## Computed band gap and refractive index at 193 nm for crystals that contain lead

The band gap and refractive index at 193 nm below are computed values. We got them with TASK in VASP, for 6 crystals that contain lead. Before these runs, the structures had already been relaxed, using r2SCAN.

| crystal | structure | band gap (eV) | refractive index at 193 nm |
|---|---|---|---|
| TiPbSe3 | cubic perovskite | 0.00 | 0.91 |
| Ba2PdPbO4 | I4/mmm | 0.00 | 1.77 |
| NbSnPb2O6 | P4/mmm | 0.00 | 2.13 |
| HfSnPb2O6 | P4/mmm | 3.84 | 2.21 |
| ZrSnPb2O6 | P4/mmm | 3.73 | 2.33 |
| PbTiO3 | cubic perovskite | 2.41 | 2.57 |

For the refractive index at 193 nm, the two ends are PbTiO3 at 2.57 and TiPbSe3 at 0.91. Put the refractive index at 193 nm next to the band gap. Mostly, when one goes up, so does the other. The trend isn't perfect. Compare PbTiO3 with HfSnPb2O6. Refractive index at 193 nm: 2.57 and 2.21. Band gap: 2.41 eV and 3.84 eV. So PbTiO3 has the higher refractive index at 193 nm, but its band gap is smaller.